Data set: ionisation energy, band gap and electron affinity of films that contain antimony

For each of 12 films that contain antimony, the file records the ionisation energy, band gap and electron affinity as calculated with HSE06@PBE using GPAW. The calculations use structures previously relaxed with a different method, LDA.

```
crystal	crystal structure	film	ionisation energy (eV)	band gap (eV)	electron affinity (eV)
B3SbAs2(100)	Imm2	6.9 Å	5.5	1.17	4.297
Li3Sb(11-20)	P6_3/mmc	9.1 Å	4.3	1.22	3.096
IrSbS(100)	Pmn2_1	3.8 Å	5.2	0.79	4.451
GaSb(110)	zinc blende	12.8 Å	4.7	0.96	3.761
NaAg2SbS4(100)	I-42m	9.1 Å	6.1	2.04	4.023
Al2Ga2In2SbAs5(11-20)	–	8 Å, Sb at the surface	5.3	1.57	3.739
Ga2SbAs(110)	–	9 Å, As at the surface	5.0	1.13	3.833
In3SbP2(110)	–	12 Å, Sb at the surface	4.5	0.91	3.606
Al2InSb2As(100)	I-4m2	8.6 Å	5.0	1.18	3.814
Al4SbAs3(10-10)	–	14 Å, Sb at the surface	4.7	1.26	3.487
BaCa2Sb2(11-20)	P-3m1	10.2 Å	4.1	1.86	2.208
LiSbSe2(010)	Cm	8.4 Å	4.9	0.39	4.511
```

The values of ionisation energy span from 4.1 eV (BaCa2Sb2(11-20)) up to 6.1 eV (NaAg2SbS4(100)). Sorting the table by ionisation energy shows that the electron affinity is mostly larger where the ionisation energy is higher, though not in every case. Al2Ga2In2SbAs5(11-20) and LiSbSe2(010) go against this tendency. The ionisation energy of Al2Ga2In2SbAs5(11-20) is higher (5.3 eV compared with 4.9 eV), but its electron affinity, at 3.739 eV, is smaller than the 4.511 eV of LiSbSe2(010).